**Formation energy and net spin moment per atom outside the frozen 4f shells for a set of crystals that contain boron**

This table contains 9 crystals that contain boron and their formation energy and net spin moment per atom outside the frozen 4f shells, each calculated with PBE in VASP 6.6.1.

```
crystal      structure  formation energy (eV/atom)  net moment per atom, without frozen 4f (μB)
Nd5Mn2B2C5        Cmmm                        0.00                                          0.0
Dy4Fe13B4         Cmmm                       -0.01                                          1.2
ErLu4V2B7         Cmmm                       -0.04                                          0.1
PrFeCo3B        P6/mmm                       -0.22                                          0.7
DyFe2Co2B         Cmm2                       -0.29                                          0.9
TmVB2         P6_3/mmc                       -0.31                                          0.0
Dy3Fe4Ni9B2     P6/mmm                       -0.34                                          0.7
Dy3Mn2Co9B4     P6/mmm                       -0.39                                          0.0
PrFeB4            Pbam                       -0.43                                          0.2
```

Sorting by the formation energy does not bring the net spin moment per atom outside the frozen 4f shells into any recognizable order.